## Computed minimum optical phonon frequency, density of states near the Fermi level and mean nearest-neighbour distance across crystals of space group I4mm

Here are 11 crystals of space group I4mm with their minimum optical phonon frequency, density of states near the Fermi level and mean nearest-neighbour distance. Every value was computed with PBE, and the runs were done in the unnamed code.

```
crystal,min. optical phonon at Γ (cm⁻¹),DOS within 0.2 eV of the Fermi level (states/eV per atom),mean nearest-neighbour distance (Å)
LaAl3Pd,87.3,0.5,2.654
WSiGe,177.3,0.2,2.645
HfPtBi,36.3,0.5,2.922
ScIrSi3,90.6,0.3,2.455
HfPdBi,48.8,0.5,2.920
LaAl3Cu,104.6,0.3,2.610
La4BiSb,50.7,1.4,3.348
CuAg2Mo2,76.2,0.8,2.692
LaIrGe3,87.8,0.3,2.610
LaAl3Au,78.7,0.3,2.690
LaAl3Pt,75.4,0.5,2.642
```

Crystals with a larger mean nearest-neighbour distance mostly have a lower minimum optical phonon frequency, though the trend is not strict. Not every crystal fits, though. WSiGe has a mean nearest-neighbour distance of 2.645 Å against 2.610 Å for LaIrGe3, but its minimum optical phonon frequency, at 177.3 cm⁻¹, is higher than the 87.8 cm⁻¹ of LaIrGe3.

The same happens with LaAl3Pd and LaAl3Pt. Although LaAl3Pd has the larger mean nearest-neighbour distance of the two (2.654 Å versus 2.642 Å), its minimum optical phonon frequency is higher, with 87.3 cm⁻¹ for LaAl3Pd against 75.4 cm⁻¹ for LaAl3Pt. Among these crystals, La4BiSb has the largest mean nearest-neighbour distance, at 3.348 Å, while ScIrSi3 has the smallest mean nearest-neighbour distance, at 2.455 Å. A nearly equal mean nearest-neighbour distance, 2.645 Å for WSiGe and 2.610 Å for LaIrGe3, does not mean a similar minimum optical phonon frequency: here it is 177.3 cm⁻¹ against 87.8 cm⁻¹.